Calculated effective hole mass and band gap of crystals that contain titanium

For 7 crystals that contain titanium I calculated the effective hole mass and band gap with PBE+U, running the calculations in Quantum ESPRESSO. The table lists the results.

```
crystal     structure  hole mass (mₑ)  band gap (eV)
HfTiSiGeO8      I-4m2           2.268           2.80
BaCaTiO4         I4mm           1.390           2.29
MgTi2PbO6        I4mm           0.854           2.67
CaTi2PbO6        I4mm           0.819           2.46
BaTiPbO4         I4mm           0.818           2.17
HfTiPb2O6         R3m           0.680           2.87
HfTiPb2O6        P4mm           0.575           2.52
```

The band gap and the effective hole mass appear unrelated in this set of crystals. For the 3 crystals that contain hafnium, the band gap averages 2.73 eV, against 2.40 eV for the remaining ones.